# Calculated density, density of states near the Fermi level and mean nearest-neighbour distance of crystals of space group P6_3/mmc that contain tungsten

This table holds calculated density, density of states near the Fermi level and mean nearest-neighbour distance for 6 crystals of space group P6_3/mmc that contain tungsten. The method was r2SCAN, run in VASP.

| crystal | density (g/cm³) | DOS within 0.2 eV of the Fermi level (states/eV per atom) | mean nearest-neighbour distance (Å) |
|---|---|---|---|
| WP | 10.11 | 0.9 | 2.349 |
| AlW2C | 12.81 | 0.6 | 2.289 |
| Ir3W | 21.73 | 0.5 | 2.718 |
| W2GeC | 14.06 | 0.4 | 2.275 |
| WMoN2 | 12.73 | 0.3 | 2.166 |
| WN | 16.29 | 0.3 | 2.164 |

Crystals with a higher density of states near the Fermi level mostly have a larger mean nearest-neighbour distance as well. WP and Ir3W break the tendency. With 0.9 states/eV per atom, the density of states near the Fermi level of WP is higher than the 0.5 states/eV per atom of Ir3W. Its mean nearest-neighbour distance, 2.349 Å, is smaller than the 2.718 Å of Ir3W.